### A computational survey of electron affinity, ionisation energy, surface energy and band gap in films that contain selenium

The table gives the electron affinity, ionisation energy, surface energy and band gap of 12 films that contain selenium, all of which I computed at the PBEsol level using GPAW.

```
crystal	crystal structure	film	electron affinity (eV)	ionisation energy (eV)	surface energy (J/m²)	band gap (eV)
MgCdSeS(11-20)	P3m1	6.3 Å	3.761	6.2	0.5	2.4
Na2CdSnSe4(010)	C2/m	8.0 Å	3.915	5.4	0.3	1.5
Pb4TeSe2S(100)	C2/m	14.2 Å	4.316	5.3	0.5	1.0
BeSe(110)	zinc blende	7.3 Å	3.598	6.0	0.6	2.4
MgCdSe2(110)	I-42d	8.5 Å	4.035	6.1	0.4	2.0
Cd2HgSeS2(11-20)	P3m1	4.2 Å	4.031	5.7	0.3	1.7
MnZnSe2(11-20)	P3m1	6.1 Å	4.618	5.0	0.4	0.4
Pb5Te2Se3(100)	C2/m	12.7 Å	3.924	4.8	0.4	0.9
CdHg2Se3(11-20)	P3m1	4.3 Å	4.091	5.5	0.2	1.4
Te5Se(100)	C2	17.6 Å	4.482	4.9	0.7	0.4
HgSe(11-20)	wurtzite	4.3 Å	4.029	5.5	0.1	1.4
OsSbSe(010)	P2_1/c	12.6 Å	4.583	4.8	1.3	0.2
```

Crystals with a larger band gap tend to have a smaller electron affinity. An exception is found for MgCdSe2(110) and Pb5Te2Se3(100): the band gap of MgCdSe2(110) is larger (2.0 eV against 0.9 eV), yet its electron affinity is larger (4.035 eV against 3.924 eV). At the upper end of the electron affinity values lies MnZnSe2(11-20) with 4.618 eV. At the lower end lies BeSe(110) with 3.598 eV.